## Calculated net spin moment per atom, formation energy and volume per atom for crystals that contain zinc

Listed below are 10 crystals that contain zinc with their net spin moment per atom, formation energy and volume per atom, as calculated with PBE+U in VASP 6.6.1.

```
crystal,net moment per atom (μB),formation energy (eV/atom),volume per atom (Å³)
Gd4ZnPt (F-43m),4.97,-0.500,27.0
Eu5Zn2Re3 (I2_13),3.06,0.701,25.8
EuZn2GaGe (P4/nmm),1.40,-0.412,20.3
MnZnNi4O8 (F-43m),0.64,-1.306,10.4
Zn2GaFeO5 (P6_3/mmc),0.56,-1.812,11.6
GdZn2Ni9 (R-3m),0.34,-0.164,12.9
V8ZnCo3O16 (C2),0.11,-2.262,11.2
RbZnNiF6 (Imma),0.00,-2.452,15.5
Zn2Co3BiO8 (R-3m),0.00,-1.455,11.7
Mn2ZnO3 (Immm),0.00,-1.857,11.0
```

Crystals with a larger net spin moment per atom tended to have a higher formation energy as well. An exception was Gd4ZnPt: its net spin moment per atom of 4.97 μB was larger than the 0.34 μB of GdZn2Ni9, yet its formation energy, -0.500 eV/atom, was lower than that of GdZn2Ni9, -0.164 eV/atom. Another exception was found for V8ZnCo3O16 and Zn2Co3BiO8. Although V8ZnCo3O16 had the larger net spin moment per atom, at 0.11 μB compared with 0.00 μB for Zn2Co3BiO8, its formation energy (-2.262 eV/atom) was lower than that of Zn2Co3BiO8 (-1.455 eV/atom). The 5 crystals that contain oxygen had a mean formation energy of -1.738 eV/atom, the others a mean of -0.565 eV/atom.